For 8 crystals of two elements, the degree of spin polarisation near the Fermi level, volume per atom and Fermi velocity were calculated with PBEsol in Quantum ESPRESSO, and the results are collected in the table.

```
crystal  structure  degree of spin polarisation (%)  volume per atom (Å³)  mean Fermi velocity (×10⁵ m/s)
VF2       fluorite                            100.0                  11.0                           1.929
Ni3Au         R-3m                             76.2                  12.4                           2.343
CoCu3       I4/mmm                             75.4                  11.1                           1.889
Mn3Al       I4/mmm                             48.5                  12.0                           2.581
VPt3        I4/mmm                             26.1                  14.4                           3.075
FeRu     CsCl type                             15.5                  12.4                           3.820
MnB           Cmcm                             15.3                   8.1                           2.753
VMn        WC type                              6.4                  11.9                           2.699
```

Of the crystals in the table, VF2 has the highest degree of spin polarisation near the Fermi level at 100.0 %, and VMn has the lowest, at 6.4 %. The degree of spin polarisation near the Fermi level and the Fermi velocity broadly move in opposite directions: where the degree of spin polarisation near the Fermi level is higher, the Fermi velocity is mostly lower. One counterexample is VPt3, whose degree of spin polarisation near the Fermi level of 26.1 % is higher than that of VMn (6.4 %), although its Fermi velocity, 3.075 ×10⁵ m/s, is higher than the 2.699 ×10⁵ m/s of VMn.